**Change in volume per atom, density of states near the Fermi level and distance to the site's neighbours of point defects in crystals that contain nitrogen**

For 12 point defects in crystals that contain nitrogen, we calculated the change in volume per atom, density of states near the Fermi level and distance to the site's neighbours with LDA in VASP, and the results are collected in the table below.

```
crystal	crystal structure	defect	change in volume (%)	DOS within 0.4 eV of the Fermi level (states/eV per atom)	mean distance to neighbours (Å)
Ti2CN	R-3m	O-doped, cell of 28 atoms	-0.27	0.3	2.1694
KWN2F	P4/mmm	O-doped, cell of 30 atoms	-0.26	0.3	1.8838
TiNbCN	P3m1	W-doped, cell of 36 atoms	0.15	0.3	2.1260
HfAlN	Pmn2_1	25% C	0.34	0.2	1.9884
Ga3As2N	P3m1	Se-doped, cell of 24 atoms	0.80	0.1	2.4634
LaNiBN	P4/nmm	Al-doped, cell of 32 atoms	1.45	0.4	2.1838
ZrHfCN	P3m1	S-doped, cell of 36 atoms	2.45	0.3	2.4331
ZrHfN2	P-6m2	P-doped, cell of 36 atoms	2.87	0.3	2.3972
HfNbCN	R3m	S-doped, cell of 28 atoms	3.40	0.3	2.4287
AlInSbN	R3m	Si-doped, cell of 28 atoms	3.65	0.2	2.3617
TaNbVN3	P3m1	S-doped, cell of 24 atoms	3.73	0.2	2.2673
Ga3AsPN	P3m1	Te-doped, cell of 24 atoms	4.54	0.1	2.5852
```

The change in volume per atom ranges from −0.27 % for O-doped Ti2CN to 4.54 % for Te-doped Ga3AsPN. A larger change in volume per atom is, for most entries, accompanied by a larger distance to the site's neighbours. One departure from this trend involves S-doped TaNbVN3 and Se-doped Ga3As2N: although the change in volume per atom of S-doped TaNbVN3 is larger (3.73 % versus 0.80 %), its distance to the site's neighbours, 2.2673 Å, is smaller than that of Se-doped Ga3As2N, 2.4634 Å.